### Minimum direct gaps of crystals that contain phosphorus

For 13 crystals that contain phosphorus I calculated the minimum direct gaps with PW91 in SIESTA 5.4.2. The results are in the table that follows. Before these calculations, all structures had been relaxed with PBE. Mean atomic mass is fixed by the formula, so it is not a result of these calculations.

| crystal | structure | minimum direct gap (eV) | mean atomic mass (u) |
|---|---|---|---|
| AlGa3AsP3 | Amm2 | 1.312 | 50 |
| ZnP2O6 | C2/c | 4.633 | 25 |
| SrCd2P2 | P-3m1 | 0.772 | 75 |
| AlP | zinc blende | 3.286 | 29 |
| Ga4As3P | R3m | 0.482 | 67 |
| GaIn3P4 | Cm | 0.592 | 67 |
| AlB2P3 | P3m1 | 1.491 | 24 |
| AlGaBP3 | C222_1 | 1.403 | 33 |
| Ga5As2P3 | R3m | 0.947 | 59 |
| Ga6P5N | C222 | 0.773 | 49 |
| GaInP2 | R3m | 0.589 | 62 |
| CoP2 | P2_1/c | 0.504 | 40 |
| Zn2P2O7 | C2/m | 4.230 | 28 |

The data show an inverse link between mean atomic mass and minimum direct gap, although some crystals may not follow it. An example against the trend: SrCd2P2 has a higher mean atomic mass than CoP2, 75 u compared with 40 u, and still a larger minimum direct gap, 0.772 eV compared with 0.504 eV. No crystal in the table exceeds ZnP2O6 in minimum direct gap (4.633 eV), and none falls below Ga4As3P (0.482 eV). Mean minimum direct gap: 0.871 eV for the 7 crystals that contain gallium, 2.486 eV for the others.